**Calculated bulk modulus, Young's modulus and formation energy for crystals that contain magnesium**

Calculations with MACE-MPA-0 in MACE were carried out for 13 crystals that contain magnesium, and the resulting bulk modulus, Young's modulus and formation energy are tabulated below.

| crystal | structure | bulk modulus (GPa) | Young's modulus (GPa) | formation energy (eV/atom) |
|---|---|---|---|---|
| MgZnO2 | R-3m | 160.58 | 197.63 | −2.13 |
| Mg2TiSnO6 | R3 | 153.27 | 194.10 | −2.65 |
| MgHf2O5 | Cmcm | 133.27 | 163.28 | −3.48 |
| MgScGa3CdO8 | R3m | 151.19 | 156.40 | −2.29 |
| Mg2TiSiO6 | Cm | 151.99 | 149.70 | −2.87 |
| CaMgO4 | P2_1/c | 111.26 | 109.56 | −1.96 |
| LiMgPtSn | F-43m | 83.59 | 90.14 | −0.67 |
| MgZnHgO3 | P3m1 | 95.38 | 78.43 | −1.50 |
| Mg6CoNi2 | P2 | 61.34 | 66.40 | −0.09 |
| Mg2ZnCdS4 | Cm | 56.66 | 53.74 | −1.07 |
| CaLaMg4 | F-43m | 30.96 | 49.43 | −0.11 |
| MgCd | R-3m | 35.35 | 29.42 | −0.06 |
| MgPb3 | Cu3Au type | 40.14 | 27.56 | 0.00 |

The Young's modulus mostly increases along with the bulk modulus. Mg2TiSiO6 does not follow this tendency. Compared with MgHf2O5, it has the higher bulk modulus (151.99 GPa against 133.27 GPa), but the lower Young's modulus (149.70 GPa against 163.28 GPa). A mean Young's modulus of 149.87 GPa is found for the 7 crystals that contain oxygen, compared with 52.78 GPa for the rest. Among the crystals listed, the Young's modulus is highest for MgZnO2 at 197.63 GPa and lowest for MgPb3 at 27.56 GPa.